The data cover 9 point defects in crystals that contain rhenium. Their density of states near the Fermi level and distance to the site's neighbours were computed in VASP 6.6.1 at the r2SCAN level.

| crystal | crystal structure | defect | DOS within 0.4 eV of the Fermi level (states/eV per atom) | mean distance to neighbours (Å) |
|---|---|---|---|---|
| RuReB4 | P-6m2 | Cu-doped, cell of 24 atoms | 0.2 | 2.22 |
| ReO3 | ReO3 type | 25% Ta | 0.2 | 1.95 |
| Re3MoO12 | P4/mmm | Cl-doped, cell of 32 atoms | 0.2 | 2.34 |
| Re2C | P6_3/mmc | Mn-doped, cell of 24 atoms | 0.3 | 2.08 |
| ReMoTe2S2 | Imm2 | Br-doped, cell of 24 atoms | 0.3 | 2.80 |
| ReW6 | C2/m | 16.7% V | 0.5 | 2.69 |
| ReSi | P2_13 | Cd-doped, cell of 32 atoms | 0.6 | 2.80 |
| ReMo3 | P4/mmm | 4.17% Ta | 0.8 | 2.74 |
| Re | hcp | Mo-doped, cell of 36 atoms | 0.8 | 2.77 |

Crystals with a larger distance to the site's neighbours mostly have a higher density of states near the Fermi level as well. This is a tendency, and exceptions occur. Br-doped ReMoTe2S2 and ReMo3 with 4.17% Ta form an exception. The distance to the site's neighbours of Br-doped ReMoTe2S2 is 2.80 Å, against 2.74 Å for ReMo3 with 4.17% Ta. The density of states near the Fermi level of Br-doped ReMoTe2S2 is 0.3 states/eV per atom, which is lower than the 0.8 states/eV per atom of ReMo3 with 4.17% Ta.